Calculations with PBEsol, performed in CP2K 2026.2, provide the electron affinity, band gap and ionisation energy of 16 films that contain carbon, which are shown in the table.

\begin{tabular}{lrrrrr}
\hline
crystal & crystal structure & film & electron affinity (eV) & band gap (eV) & ionisation energy (eV) \\
\hline
CsRb3CuIrC4(11-20) & P3m1 & 5.5 Å & 0.531 & 0.576 & 1.11 \\
HfSiC2(11-20) & P6\_3mc & 5.0 Å & 3.645 & 0.175 & 3.82 \\
Ge5C(100) & I-4m2 & 5.6 Å, H-capped & 3.773 & 0.201 & 3.97 \\
Si3PbC4(11-20) & P3m1 & 8.1 Å & 4.010 & 0.179 & 4.19 \\
Al2TeC(11-20) & R3m & 9.1 Å & 4.013 & 0.353 & 4.37 \\
SrC2(110) & I4/mmm & 8.7 Å & 3.059 & 1.541 & 4.60 \\
Si2GeC(11-20) & R3m & 3.4 Å & 4.248 & 0.467 & 4.72 \\
Rb3Sr3Se2C3O7F3(11-20) & – & 8 Å, Se at the surface & 2.185 & 2.745 & 4.93 \\
SiC(110) & zinc blende & 7.7 Å, H-capped & 3.019 & 1.973 & 4.99 \\
Rb3Sr3C3S2O7F3(11-20) & – & 8 Å, S at the surface & 2.043 & 3.162 & 5.21 \\
Si5C(100) & Imm2 & 3.5 Å & 4.466 & 0.862 & 5.33 \\
RbSrCO3F(11-20) & – & 8 Å, O at the surface & 1.700 & 3.635 & 5.33 \\
BC2N(110) & P222\_1 & 12.8 Å & 5.203 & 0.280 & 5.48 \\
CsCSN(100) & Pnma & 4.1 Å & 1.504 & 4.332 & 5.84 \\
RbC2N3(010) & Pbcm & 9.8 Å & 1.747 & 4.417 & 6.16 \\
LaCN2Cl(010) & P2\_1/m & 4.0 Å & 3.001 & 3.566 & 6.57 \\
\hline
\end{tabular}

The electron affinity and the band gap tend to move in opposite directions: most crystals with a larger electron affinity have a smaller band gap. The comparison of LaCN2Cl(010) with CsRb3CuIrC4(11-20) runs against this pattern. Although LaCN2Cl(010) has a larger electron affinity (3.001 eV versus 0.531 eV), its band gap of 3.566 eV is larger than that of CsRb3CuIrC4(11-20) (0.576 eV).

Si5C(100) and HfSiC2(11-20) also do not follow the tendency. Of the two, Si5C(100) has the larger electron affinity, 4.466 eV against 3.645 eV. Its band gap, however, is larger, at 0.862 eV against 0.175 eV for HfSiC2(11-20). Little separates SrC2(110) and LaCN2Cl(010) in electron affinity (3.059 eV and 3.001 eV), but their band gap clearly differs, at 1.541 eV and 3.566 eV respectively. Of the crystals listed, 5 contain rubidium. Their mean electron affinity is 1.641 eV, while the mean for all others is 3.631 eV. Among the crystals in the table, BC2N(110) has the largest electron affinity, at 5.203 eV, and CsRb3CuIrC4(11-20) the smallest, at 0.531 eV.